### Mean nearest-neighbour distance and band gap of crystals of space group Cmcm that contain oxygen

Calculated values of the mean nearest-neighbour distance and band gap for 7 crystals of space group Cmcm that contain oxygen are summarized below. The calculations used PBEsol as implemented in the unnamed plane-wave code.

```
crystal  mean nearest-neighbour distance (Å)  band gap (eV)
CaIrO3                                 2.061            0.0
SrRuO3                                 2.087            0.0
SrCuSO                                 2.136            0.0
Al4O5                                  1.825            1.1
SrCuSeO                                2.162            0.0
MgTi2O5                                1.885            2.8
SrCuTeO                                2.127            0.0
```

The values of the mean nearest-neighbour distance span a range between Al4O5, at 1.825 Å, and SrCuSeO, at 2.162 Å. A larger mean nearest-neighbour distance is mostly accompanied by a smaller band gap in this set, though not in every case. MgTi2O5 runs against this trend. Its mean nearest-neighbour distance is larger than that of Al4O5 (1.885 Å against 1.825 Å), yet its band gap is larger (2.8 eV against 1.1 eV).

Calculations of this kind do not show whether all of these crystals can be made, and some of them exist only on paper.